## Results for films that contain sulfur: ionisation energy, band gap and electron affinity

Calculated quantities: ionisation energy, band gap and electron affinity. Set: 14 films that contain sulfur. Method: RPBE. Program: GPAW. The crystal structures were relaxed beforehand with PBEsol.

```
crystal,crystal structure,film,ionisation energy (eV),band gap (eV),electron affinity (eV)
Zn4CdSe4S(100),Imm2,6.0 Å,5.6,2.083,3.53
ScAgS2(11-20),R3m,7.4 Å,5.5,1.736,3.80
CuAgAs2S2(100),Pmn2_1,5.7 Å,4.8,1.088,3.70
Zn4TeS3(11-20),P3m1,3.9 Å,5.8,3.302,2.51
Ti2SO3(001),–,"9 Å, S at the surface",7.1,1.938,5.11
Zn6TeSe3S2(100),C2,17.9 Å,5.4,1.764,3.64
In2SeS(100),Pmn2_1,4.0 Å,5.4,1.344,4.02
ZrSO(001),P2_13,5.7 Å,5.4,2.312,3.12
Sn2SeS(100),Pmn2_1,6.2 Å,4.8,0.654,4.11
PbS(110),rock salt,16.7 Å,4.4,0.904,3.46
BaCSNCl(010),P2_1/m,9.1 Å,5.6,4.064,1.56
Hg2SeS(11-20),P3m1,6.4 Å,5.5,1.302,4.22
Na2S(001),Pnma,8.3 Å,3.7,1.914,1.77
CdZnS2(11-20),P3m1,7.9 Å,6.1,2.340,3.76
```

The largest value of band gap is found for BaCSNCl(010), the smallest for Sn2SeS(100). The two values are 4.064 eV and 0.654 eV. In general, where the ionisation energy is higher, the band gap is larger too. Hg2SeS(11-20) and Na2S(001) deviate from this tendency. Hg2SeS(11-20) has the higher ionisation energy of the two (5.5 eV against 3.7 eV), yet its band gap is smaller than that of Na2S(001) (1.302 eV against 1.914 eV). ScAgS2(11-20) and BaCSNCl(010) have nearly the same ionisation energy (5.5 eV and 5.6 eV) but clearly different band gaps (1.736 eV and 4.064 eV).